This page gathers minimum direct gaps for 20 crystals that contain magnesium. None of these numbers are measured. They come from AM05 calculations run in Quantum ESPRESSO. All structures used here were first relaxed with PBE. Unlike the other columns, the mean atomic mass is taken from the formula and not from the calculations.

```
crystal             minimum direct gap (eV)  mean atomic mass (u)
MgZnF4 (Cmmm)                           4.8                    28
MgO (rock salt)                         4.4                    20
Mg2TiGeO6 (R3)                          3.2                    27
Mg3ZnO4 (P4/mmm)                        3.2                    25
Mg3ZnO4 (Pm-3m)                         3.1                    25
Mg3ZnO4 (R-3m)                          3.1                    25
MgTi2O5 (Cmcm)                          2.9                    25
Mg2SeS (P-4m2)                          2.8                    40
Mg3ZnO4 (R3m)                           2.3                    25
MgHgF4 (Cmmm)                           2.2                    50
BaMg2P2 (P-3m1)                         1.7                    50
MgPbC2N4 (C2/m)                         1.6                    39
MgSiN2 (R3m)                            1.5                    20
Mg2ZnPbTe4 (R3m)                        1.4                   104
MgSnC2N4 (C2/m)                         1.1                    28
MgZn2CdTe4 (P3m1)                       0.8                    97
Mg2ZrHfO6 (P4/mmm)                      0.8                    41
MgZnCdO3 (Imm2)                         0.7                    42
Mg2ZnHgTe4 (R3m)                        0.6                   103
MgHg3Sn2Se8 (C2)                        0.4                   107
```

Crystals with a larger minimum direct gap tend to have a lower mean atomic mass, though not in every case. Compare MgZnF4 with MgSiN2: MgZnF4 has a larger minimum direct gap (4.8 eV versus 1.5 eV), and still its mean atomic mass of 28 u is higher than the 20 u of MgSiN2. Calculations of this kind do not tell us whether all of these crystals can actually be made. Some of them exist only on paper.